### Computed volume per atom and Debye temperature of crystals of three elements

Listed here are 11 crystals of three elements with their volume per atom and Debye temperature. These are calculated values, obtained with rev-vdW-DF2 in CP2K, not measurements. The mean atomic mass is not a result of the calculations. It follows directly from the chemical formula.

```
crystal   structure  mean atomic mass (u)  volume per atom (Å³)  elastic Debye temperature (K)
Li2AlAg       F-43m                 37.18                 15.63                          350.9
SrZrN2         R-3m                 51.71                 14.73                          589.6
RuAsP        Pmn2_1                 68.99                 16.03                          536.6
Mg2AlIn        P2/m                 47.60                 22.34                          271.4
CdPbS2         C2/m                 95.93                 24.06                          234.2
Sc3GaGe       Pm-3m                 55.44                 24.97                          351.1
Hg2SeS        P-4m2                128.05                 28.72                          134.9
Ga2Te2Se       R-3m                 94.72                 25.82                          159.1
BaLiBi        P-6m2                117.75                 34.06                          185.8
HfTiN2       P4/mmm                 63.59                 10.63                          632.9
GaInN2        P-4m2                 53.14                 13.86                          455.9
```

- The Debye temperature ranges from 134.9 K for Hg2SeS to 632.9 K for HfTiN2.
- As a rule, crystals with a higher Debye temperature have a smaller volume per atom, though the tendency is not strict.
- Sc3GaGe and Mg2AlIn show an exception. The Debye temperature is higher for Sc3GaGe (351.1 K, against 271.4 K for Mg2AlIn), yet the volume per atom of Sc3GaGe is larger: 24.97 Å³ against 22.34 Å³.
- A mean Debye temperature of 559.5 K is found for the 3 crystals that contain nitrogen, against 278.0 K for all other crystals in the table.